Table: lattice parameter a, maximum atomic spin moment, density and formation energy for crystals with the cubic perovskite structure that contain sulfur

We calculate lattice parameter a, maximum atomic spin moment, density and formation energy for 6 crystals with the cubic perovskite structure that contain sulfur with PBEsol, using VASP 6.6.1, and list them below.

```
crystal  a (Å)  max. spin moment of an atom (μB)  density (g/cm³)  formation energy (eV/atom)
ScFeS3   4.415                             2.091             3.80                     −0.5039
YFeS3    4.459                             2.176             4.51                     −0.8513
PrFeS3   4.480                             2.227             5.41                     −1.0068
NdFeS3   4.490                             3.114             5.44                     −1.0128
PrCrS3   4.545                             2.492             5.11                     −1.1404
LaFeS3   4.505                             2.215             5.28                     −1.1500
```

At the top in density stands NdFeS3 with 5.44 g/cm³, at the bottom ScFeS3 with 3.80 g/cm³. As a rule, where the maximum atomic spin moment is larger, the density is higher too.

Not every pair follows the rule. The maximum atomic spin moment of PrCrS3 is larger than that of PrFeS3, 2.492 μB against 2.227 μB, yet its density, 5.11 g/cm³, is lower than that of PrFeS3, 5.41 g/cm³. The series ScFeS3 3.80 g/cm³, YFeS3 4.51 g/cm³, LaFeS3 5.28 g/cm³ shows the density increasing steadily down the group.